### Calculated Fermi velocity and maximum atomic spin moment of elemental crystals

This step of the workflow collects the Fermi velocity and maximum atomic spin moment of 8 elemental crystals, each calculated with AM05 using Quantum ESPRESSO.

| crystal | structure | mean Fermi velocity (×10⁵ m/s) | max. spin moment of an atom (μB) |
|---|---|---|---|
| Fe | bcc | 4.065 | 2.18 |
| Co | I4/mmm | 3.366 | 1.79 |
| Co | bcc | 3.192 | 1.79 |
| Co | fcc | 3.866 | 1.69 |
| Ni | I4/mmm | 3.105 | 0.64 |
| Ni | bcc | 2.524 | 0.60 |
| Ir | bcc | 3.565 | 0.37 |
| Fe | fcc | 3.852 | 0.00 |

In this table, the Fermi velocity and the maximum atomic spin moment show no clear relation to each other. The largest maximum atomic spin moment in the table belongs to Fe (bcc) (2.18 μB), and the smallest to Fe (fcc) (0.00 μB).